**Calculated band gap, electron affinity and ionisation energy for sheets that contain tin**

The table lists 13 sheets that contain tin together with their band gap, electron affinity and ionisation energy, as calculated with LDA in GPAW. Before these calculations, we relaxed all structures with r2SCAN+rVV10.

```
crystal             form  band gap (eV)  electron affinity (eV)  ionisation energy (eV)
PtSnSe4     single layer           0.80                   4.816                    5.61
SnBiSbTe4       2 layers           0.42                   4.649                    5.07
SnPS3           3 layers           1.46                   4.453                    5.91
GeSnBi4Te8      2 layers           0.63                   4.327                    4.96
GeSnSb4Te8      2 layers           0.44                   4.267                    4.70
GeSnSeS         2 layers           0.87                   4.187                    5.05
MgSnP2S6        2 layers           1.69                   4.105                    5.80
SnTe            2 layers           0.50                   3.797                    4.29
Sn2TeSe         2 layers           0.82                   3.729                    4.55
SnSe        single layer           1.02                   3.667                    4.69
SnO             2 layers           2.06                   3.390                    5.45
SnPHO3          2 layers           3.58                   2.437                    6.01
HfSnO3      single layer           3.41                   2.319                    5.73
```

Where the electron affinity is larger, the band gap is usually smaller. A case that breaks the pattern is SnPS3 next to SnTe. Its electron affinity is larger, 4.453 eV compared with 3.797 eV, and still its band gap is larger, 1.46 eV compared with 0.50 eV.